The table lists work function and density of states near the Fermi level for 10 films with (001) faces, calculated with PW91 in SIESTA. The structures used here are PBEsol relaxations.

```
crystal        crystal structure                     film  work function (eV)  DOS within 0.2 eV of the Fermi level (states/eV per atom)
Al4Co3(001)                 C2/m                   13.5 Å               4.035                                                        1.0
FeGe(001)                  P2_13                    9.2 Å               4.269                                                        0.9
ZrTi4N5(001)                I4/m                    8.6 Å               2.447                                                        0.5
MnO(001)                       –  11 Å, Mn at the surface               2.806                                                        0.3
Mg2Mn3O5(001)                  –  11 Å, Mg at the surface               2.117                                                        0.3
W3Mo2(001)                  C2/m                   10.0 Å               3.468                                                        0.7
MoB(001)                    Cmcm                    6.1 Å               4.146                                                        0.7
ZrN(001)               rock salt                   13.7 Å               2.016                                                        0.3
MoGe2(001)                  Pnma                   12.8 Å               3.710                                                        0.4
Ti6Al5Ga(001)               C2/m                    5.9 Å               3.769                                                        1.2
```

The density of states near the Fermi level and the work function tend to rise together: a higher density of states near the Fermi level mostly comes with a larger work function. An exception: Ti6Al5Ga(001) has a higher density of states near the Fermi level than FeGe(001) (1.2 states/eV per atom against 0.9 states/eV per atom), while its work function is smaller (3.769 eV against 4.269 eV).